### Point defects in crystals that contain tin: change in volume per atom and distance to the site's neighbours

Below you'll find change in volume per atom and distance to the site's neighbours for 9 point defects in crystals that contain tin. These are calculated values. I used tblite with GFN1-xTB.

| crystal | crystal structure | defect | change in volume (%) | mean distance to neighbours (Å) |
|---|---|---|---|---|
| Sn | diamond | Te-doped, cell of 32 atoms | 0.512 | 2.8699 |
| Ge4Sn | I-4m2 | 6.25% Sb | 0.317 | 2.8084 |
| Ge2Sn | P3m1 | As-doped, cell of 24 atoms | 0.344 | 2.6353 |
| Si3Ge4Sn | Amm2 | Sb-doped, −2% biaxial strain in the (001) plane, cell of 32 atoms | 0.158 | 2.6302 |
| Si2GeSn | P-4m2 | Sb-doped, +2% biaxial strain in the (001) plane, cell of 32 atoms | −0.302 | 2.6175 |
| SiGe4Sn | P3m1 | As-doped, cell of 24 atoms | −0.595 | 2.5959 |
| Si3Sn | Fmm2 | 25% Ga | −2.145 | 2.5395 |
| Ge3Sn | P-4m2 | 16.7% Al | 0.210 | 2.5069 |
| SiGeSn | P3m1 | 25% B | −6.717 | 2.2784 |

If you sort by distance to the site's neighbours, the change in volume per atom mostly rises along with it. A larger distance to the site's neighbours tends to mean a larger change in volume per atom. Ge3Sn with 16.7% Al and Sb-doped Si2GeSn are a counterexample. With 2.6175 Å against 2.5069 Å, Sb-doped Si2GeSn has the larger distance to the site's neighbours. But its change in volume per atom is smaller: −0.302 %, against 0.210 % for Ge3Sn with 16.7% Al.